**Calculated lattice parameter b and lattice parameter a of crystals of space group P2/c that contain oxygen**

The table below gives the lattice parameter b and lattice parameter a for 12 crystals of space group P2/c that contain oxygen. All values were obtained from SevenNet-l3i5 calculations carried out in SevenNet.

| crystal | b (Å) | a (Å) |
|---|---|---|
| Zn2SO4 | 4.587 | 5.49 |
| NdTaO4 | 5.666 | 5.28 |
| ZnWO4 | 5.799 | 4.74 |
| NiWO4 | 5.738 | 4.68 |
| LaNbO4 | 5.753 | 5.34 |
| HfTiO4 | 5.523 | 5.51 |
| YTaO4 | 5.559 | 5.16 |
| Mg2SO4 | 4.516 | 5.77 |
| ScTaO4 | 5.758 | 4.84 |
| TaInO4 | 5.879 | 4.90 |
| ScNbO4 | 5.781 | 4.86 |
| LuNbO4 | 5.390 | 5.08 |

In general, the lattice parameter b decreases as the lattice parameter a increases, so that a larger lattice parameter a mostly goes with a smaller lattice parameter b. For TaInO4 and NiWO4 the trend is reversed: TaInO4 has the larger lattice parameter a of the two (4.90 Å against 4.68 Å), while its lattice parameter b is larger (5.879 Å against 5.738 Å). LaNbO4 and LuNbO4 provide another counterexample, since LaNbO4 combines the larger lattice parameter a of the two (5.34 Å vs. 5.08 Å) with a lattice parameter b that is larger than that of LuNbO4 (5.753 Å vs. 5.390 Å). Of all entries, the lattice parameter a is largest for Mg2SO4, at 5.77 Å, and smallest for NiWO4, at 4.68 Å.